Computed values for crystals of space group Ama2: Poisson's ratio, transverse speed of sound and mean nearest-neighbour distance

We look at 6 crystals of space group Ama2 in this table. The columns hold the Poisson's ratio, transverse speed of sound and mean nearest-neighbour distance. Every value was calculated with SevenNet using SevenNet-0.

```
crystal,Poisson's ratio,transverse speed of sound (km/s),mean nearest-neighbour distance (Å)
CuAgHgSnSe4,0.423,1.011,2.53
Zn2SnPbAs4,0.385,1.459,2.56
Zn2SiSnAs4,0.377,1.689,2.44
MgZnSn2As4,0.358,1.724,2.54
Zn2AlCuTe4,0.345,1.756,2.60
ReW2Mo,0.390,2.211,2.59
```

In this set, Zn2AlCuTe4 has the largest mean nearest-neighbour distance: 2.60 Å. Zn2SiSnAs4 lies at the other end, with 2.44 Å. A rough rule holds in this set. A higher transverse speed of sound tends to come with a larger mean nearest-neighbour distance. Treat it as a tendency only. Here is a case that breaks the rule. Zn2SiSnAs4 has a transverse speed of sound of 1.689 km/s, CuAgHgSnSe4 one of 1.011 km/s. So the transverse speed of sound is higher for Zn2SiSnAs4. Its mean nearest-neighbour distance is 2.44 Å, though, and that is smaller than 2.53 Å for CuAgHgSnSe4.

These results say nothing about whether each crystal can be made. A few of them are known only on paper.